Below you'll find 11 films with (100) faces with their work function, surface energy and density of states near the Fermi level. These are calculated values. The method was PBE, run in Quantum ESPRESSO.

```
crystal	crystal structure	film	work function (eV)	surface energy (J/m²)	DOS within 0.2 eV of the Fermi level (states/eV per atom)
TiCu(100)	P4/nmm	7.8 Å	3.6	2.0	0.985
ZrHf5N6(100)	C2/m	4.8 Å	3.7	2.8	0.655
Hf4CN(100)	Cmmm	3.8 Å	3.9	2.3	0.967
TaW(100)	P2/m	3.8 Å	4.0	3.1	1.070
AuSn2(100)	Pbca	7.1 Å	4.0	0.5	0.472
AlCuH4(100)	Cmmm	8.8 Å	4.2	0.9	0.102
TiTaSi3Ge(100)	C2	8.5 Å	4.2	1.8	0.533
SiSn(100)	I-4m2	10.7 Å	4.3	0.5	0.453
CuAu3Sn4(100)	C2/m	16.5 Å	4.5	0.8	0.464
NiIrSi2(100)	Pmn2_1	7.0 Å	4.8	2.0	0.515
PtIrO4(100)	P-42_1m	6.9 Å	6.6	1.4	0.833
```

Crystals with a higher surface energy mostly have a higher density of states near the Fermi level as well. It is a tendency, not a strict rule. Compare ZrHf5N6(100) with TiCu(100). ZrHf5N6(100) has the higher surface energy of the two, 2.8 J/m² against 2.0 J/m². Its density of states near the Fermi level is still lower, 0.655 states/eV per atom against 0.985 states/eV per atom. TaW(100) comes out with the highest density of states near the Fermi level, 1.070 states/eV per atom. At the other end is AlCuH4(100), with 0.102 states/eV per atom.